For 10 point defects in crystals that contain gallium, the defect formation energy and maximum gap near the Fermi level were calculated with PBE, using SIESTA, and the results are collected in the following table.

| crystal | crystal structure | defect | defect formation energy (eV) | max. gap near the Fermi level (eV) |
|---|---|---|---|---|
| ScGaO3 | Cm | O vacancy (next to 1 Ga and 3 Sc), cell of 29 atoms | 5.736 | 1.8 |
| ScGa3O6 | P-3m1 | O vacancy (next to 4 Ga), cell of 29 atoms | 4.334 | 1.4 |
| LiMg6GaO8 | P4/mmm | Ga-on-Mg antisite (site 3 of 3), cell of 32 atoms | 3.964 | 1.9 |
| TiGaCl6 | – | Ti vacancy, sheet, cell of 31 atoms | 3.673 | 1.9 |
| ScAl2GaO6 | R3 | Ga-on-Al antisite (site 1 of 2), cell of 40 atoms | 3.124 | 4.0 |
| Na2LiGaAs2 | Cmce | As vacancy (site 2 of 2), cell of 23 atoms | 2.333 | 0.4 |
| GaAgO2 | P6_3/mmc | Ga interstitial, cell of 33 atoms | 2.131 | 0.7 |
| Ga2SbP | P-4m2 | Sb vacancy, cell of 31 atoms | 1.537 | 0.2 |
| AlGa2Sb2As | Imm2 | Sb-on-As antisite, cell of 30 atoms | 0.451 | 0.3 |
| AlGaPN | P3m1 | Al-on-Ga antisite, cell of 36 atoms | -1.206 | 0.2 |

On the whole, the crystals with the larger maximum gap near the Fermi level are also those with the higher defect formation energy. Compare the Ga-on-Al antisite in ScAl2GaO6 with the O vacancy in ScGaO3. The maximum gap near the Fermi level is larger for the Ga-on-Al antisite in ScAl2GaO6 (4.0 eV, against 1.8 eV), while the defect formation energy of the Ga-on-Al antisite in ScAl2GaO6 is lower (3.124 eV, against 5.736 eV).

Likewise, the Ti vacancy in TiGaCl6 has a larger maximum gap near the Fermi level than the O vacancy in ScGa3O6, 1.9 eV as opposed to 1.4 eV, but its defect formation energy of 3.673 eV is lower than that of the O vacancy in ScGa3O6, which is 4.334 eV. The 3 crystals that contain scandium have a mean maximum gap near the Fermi level of 2.4 eV, while the others have one of 0.8 eV.

Here the defects are neutral, and the energies are for atoms exchanged with the pure elements.